For 8 crystals of space group P3_221, band gaps were calculated with mBJ using VASP 6.6.1. The results are tabulated below. The calculations use structures relaxed with PBEsol. The mean atomic mass is derived from the formula rather than computed.

```
crystal  band gap (eV)  mean atomic mass (u)
AlNO4             7.87                 17.50
SiO2              8.39                 20.03
TiO2              4.33                 26.62
AlAsO4            6.46                 27.65
AlSbO4            4.87                 35.46
AlBiO4            2.67                 49.99
Se                0.78                 78.97
Te                0.16                127.60
```

The largest band gap is found for SiO2 and the smallest band gap for Te, at 8.39 eV and 0.16 eV. The mean atomic mass and the band gap largely run against each other: a higher mean atomic mass usually comes with a smaller band gap.

The trend does not hold for SiO2 and AlNO4. With 20.03 u against 17.50 u, the mean atomic mass of SiO2 is higher, while its band gap, 8.39 eV against 7.87 eV, is larger. Replacing one element by the next in its group lowers the band gap each time: AlAsO4 6.46 eV, AlSbO4 4.87 eV, AlBiO4 2.67 eV.